I calculated the mean nearest-neighbour distance, density and minimum direct gap of 14 crystals that contain oxygen with LDA, using VASP 6.6.1, and put the results in the table below.

| crystal | mean nearest-neighbour distance (Å) | density (g/cm³) | minimum direct gap (eV) |
|---|---|---|---|
| SiGeO4 (Pc) | 1.64 | 3.151 | 4.64 |
| TaGaO4 (P3_121) | 1.82 | 5.152 | 4.61 |
| Al2O3 (R-3) | 1.84 | 3.851 | 6.13 |
| SiGe2SnO8 (Immm) | 1.85 | 6.037 | 2.07 |
| Sc2HfGeO7 (Cm) | 1.86 | 5.255 | 4.63 |
| HfSnO4 (Cc) | 1.91 | 3.467 | 3.82 |
| GeTeO4 (Cmmm) | 1.94 | 6.280 | 1.69 |
| PbTiO3 (R3m) | 1.99 | 8.424 | 2.02 |
| PbZrO3 (Amm2) | 2.08 | 8.131 | 2.81 |
| Ba2SrTi3O9 (P4mm) | 2.09 | 5.990 | 2.02 |
| Au4S3O3 (C2) | 2.11 | 9.530 | 0.64 |
| BaZr2SnO6 (Pmm2) | 2.14 | 6.235 | 2.86 |
| MgSnO3 (cubic perovskite) | 2.15 | 5.074 | 2.13 |
| LaTaO4 (P-4m2) | 2.15 | 8.845 | 2.33 |

The minimum direct gap ranges from 0.64 eV for Au4S3O3 up to 6.13 eV for Al2O3. Crystals with a higher density mostly have a smaller minimum direct gap, though not in every case. I'd point to PbZrO3 and Ba2SrTi3O9 as one exception. The density is 8.131 g/cm³ for PbZrO3 and 5.990 g/cm³ for Ba2SrTi3O9, while the minimum direct gap is 2.81 eV for PbZrO3 and 2.02 eV for Ba2SrTi3O9, so the minimum direct gap of PbZrO3 is larger despite its higher density. The density of TaGaO4 (5.152 g/cm³) is very close to that of MgSnO3 (5.074 g/cm³). Their minimum direct gap is not: I get 4.61 eV and 2.13 eV.